For 9 point defects in crystals that contain molybdenum, the change in volume per atom and distance to the site's neighbours were calculated with PET-MAD-S 1.6, using UPET 0.3.1, and are collected in the table below.

| crystal | crystal structure | defect | change in volume (%) | mean distance to neighbours (Å) |
|---|---|---|---|---|
| ZrMo2 | cubic Laves | 25% Hf | -1.3 | 3.172 |
| GaMo3 | Pm-3n | Li-doped, cell of 32 atoms | -0.5 | 2.749 |
| TiMoN2 | P-6m2 | O-doped, cell of 36 atoms | 0.2 | 2.177 |
| WMo | CsCl type | 6.25% Nb | 0.2 | 2.765 |
| TaMoN2 | P-3m1 | 5.56% C | 0.5 | 2.192 |
| MoP | WC type | As-doped, cell of 36 atoms | 0.7 | 2.509 |
| GaMoAs | Fmm2 | 11.1% Sb, +0.8% biaxial strain in the (110) plane | 0.8 | 2.936 |
| MoP2 | Cmc2_1 | Se-doped, cell of 36 atoms | 1.0 | 2.290 |
| NbMoSi2Ge2 | Pm | 25% In | 4.2 | 2.874 |

With 4.2 %, the change in volume per atom of NbMoSi2Ge2 with 25% In is the largest in the table. The change in volume per atom of ZrMo2 with 25% Hf, -1.3 %, is the smallest. No clear connection between the change in volume per atom and the distance to the site's neighbours can be read from this table.